Computed shear modulus and mean nearest-neighbour distance for a set of crystals that contain gallium

Calculations with GFN1-xTB in tblite give the shear modulus and mean nearest-neighbour distance of the 9 crystals that contain gallium listed below. No calculation enters the mean atomic mass, which is fixed by the formula of each crystal.

| crystal | structure | shear modulus (GPa) | mean nearest-neighbour distance (Å) | mean atomic mass (u) |
|---|---|---|---|---|
| AlGa8InAs10 | P-4 | 26 | 2.48 | 72 |
| AlGa5As6 | P31m | 28 | 2.46 | 69 |
| GaAlAs2 | P3m1 | 29 | 2.44 | 62 |
| Al3Ga3As4P2 | Pmn2_1 | 31 | 2.41 | 54 |
| Al2Ga2InAs2P3 | Cm | 33 | 2.40 | 55 |
| Al4Ga3InAs2P6 | Cm | 33 | 2.40 | 48 |
| Al3Ga2BAs6 | P31m | 35 | 2.28 | 57 |
| Ga6As3P2N | P31m | 35 | 2.31 | 60 |
| GaB3As2N2 | P3m1 | 38 | 1.86 | 35 |

Crystals with a higher shear modulus mostly have a smaller mean nearest-neighbour distance. Of all entries, GaB3As2N2 shows the highest shear modulus and AlGa8InAs10 the lowest shear modulus.